For 6 lithium interstitials in crystals that contain sulfur, the maximum shift of a host atom and maximum gap near the Fermi level were calculated with PBE using GPAW, and the results are collected below.

| crystal | crystal structure | defect | max. shift of a host atom (Å) | max. gap near the Fermi level (eV) |
|---|---|---|---|---|
| Ga2TeS2 | I4_1md | Li interstitial, cell of 31 atoms | 0.10 | 1.87 |
| ZnS | I-4m2 | Li interstitial, −1.5% biaxial strain in the (001) plane, cell of 33 atoms | 0.10 | 2.01 |
| CdS | wurtzite | Li interstitial, cell of 37 atoms | 0.13 | 1.08 |
| K2Pt4Se3S3 | Cm | Li interstitial, cell of 25 atoms | 0.14 | 0.93 |
| Ga2S3 | Cc | Li interstitial, cell of 31 atoms | 0.19 | 1.49 |
| BaS2 | C2/c | Li interstitial, cell of 25 atoms | 0.35 | 0.23 |

Of all the crystals listed, the Li interstitial in ZnS comes out with the largest maximum gap near the Fermi level (2.01 eV), while the Li interstitial in BaS2 has the smallest (0.23 eV). Crystals with a larger maximum shift of a host atom mostly have a smaller maximum gap near the Fermi level. The Li interstitial in Ga2S3 and the Li interstitial in CdS go against this: the Li interstitial in Ga2S3 has a maximum shift of a host atom of 0.19 Å and the Li interstitial in CdS one of 0.13 Å, but the maximum gap near the Fermi level is 1.49 eV for the Li interstitial in Ga2S3 and 1.08 eV for the Li interstitial in CdS, so that of the Li interstitial in Ga2S3 is larger.